Calculated formation energy and volume per atom of crystals that contain selenium

Below are formation energy and volume per atom for 11 crystals that contain selenium. These are calculated values, obtained with PET-OMAD-S in UPET. Unlike the other columns, the mean atomic mass follows directly from the formula.

| crystal | structure | mean atomic mass (u) | formation energy (eV/atom) | volume per atom (Å³) |
|---|---|---|---|---|
| LiIn2CuSe4 | I-4 | 77.0 | -0.6182 | 24.830 |
| MgAg2SnSe4 | I-42m | 84.3 | -0.4404 | 26.713 |
| AlGaAg2Se4 | I-4 | 78.5 | -0.4876 | 24.184 |
| SnPb2Se3 | Cmcm | 128.3 | -0.4995 | 27.761 |
| Na2MgSnSe4 | C2/m | 63.1 | -0.9063 | 23.157 |
| KLaSn2Se6 | P4/mmm | 88.9 | -0.7127 | 29.059 |
| ZnCu2PbSe4 | I-4 | 89.4 | -0.2904 | 23.298 |
| Mg5TeSe2S2 | Cm | 47.1 | -1.2276 | 20.223 |
| Cd2SeS | P4/mmm | 84.0 | -0.4925 | 21.081 |
| NaLiAl2Se4 | P4/mmm | 50.0 | -0.7151 | 18.942 |
| Na6AsPSe8 | P-4 | 54.7 | -0.7088 | 23.995 |

The volume per atom ranges from 18.942 Å³ for NaLiAl2Se4 to 29.059 Å³ for KLaSn2Se6. A higher mean atomic mass tends to go with a larger volume per atom. This is a tendency, not a strict rule. An exception: ZnCu2PbSe4 has a higher mean atomic mass than LiIn2CuSe4 (89.4 u against 77.0 u), yet its volume per atom of 23.298 Å³ is smaller than the 24.830 Å³ of LiIn2CuSe4. Cd2SeS is another exception. It has the higher mean atomic mass (84.0 u against 54.7 u for Na6AsPSe8), but its volume per atom is smaller: 21.081 Å³ against 23.995 Å³. Averaged over the 4 crystals that contain tin, the volume per atom is 26.672 Å³. Over the remaining crystals it is 22.365 Å³. With 84.3 u and 84.0 u, the mean atomic masses of MgAg2SnSe4 and Cd2SeS nearly match. Their volumes per atom, 26.713 Å³ and 21.081 Å³, do not.